### Crystals of space group P3m1: maximum zone-centre phonon frequencies without LO shift

For 16 crystals of space group P3m1, maximum zone-centre phonon frequencies without LO shift were calculated with SevenNet 0.13.0 at the SevenNet-0 level, and the results are collected below. Unlike the other columns, the mean atomic mass comes from the formula and not from the calculations.

```
crystal	mean atomic mass (u)	max. phonon at Γ, no LO shift (cm⁻¹)
Ni4Ag5Sn3	94.19	186.2
AgRh2Ru	103.69	223.0
Co2RhMo	79.18	246.5
SiGe11	68.92	310.1
MgCd5Se3S3	76.62	318.4
Ga2AsP	61.34	334.1
MgCu2SeS2	49.08	341.8
Si3Ge4Pb	72.75	362.0
Si2Ge3Sn3	78.77	386.9
Si3Ge2Sn	58.04	405.9
Al2In4Sb5N	94.67	514.4
MgZnGe2O4	37.37	566.5
B2SbAs	54.58	637.4
Ga2CO	41.86	718.0
Si3SnC2	37.83	822.6
Y2Al5BN8	27.22	1127.6
```

At 1127.6 cm⁻¹, the maximum zone-centre phonon frequency without LO shift of Y2Al5BN8 is the highest in the set, while Ni4Ag5Sn3 comes lowest with 186.2 cm⁻¹. Where the mean atomic mass is higher, the maximum zone-centre phonon frequency without LO shift is usually lower. Against this trend, Al2In4Sb5N has a higher mean atomic mass than SiGe11 (94.67 u and 68.92 u), but its maximum zone-centre phonon frequency without LO shift of 514.4 cm⁻¹ is higher than the 310.1 cm⁻¹ of SiGe11. Si2Ge3Sn3 and Ga2AsP also go against the tendency. Although the mean atomic mass of Si2Ge3Sn3 is higher (78.77 u against 61.34 u), its maximum zone-centre phonon frequency without LO shift of 386.9 cm⁻¹ is higher than the 334.1 cm⁻¹ found for Ga2AsP.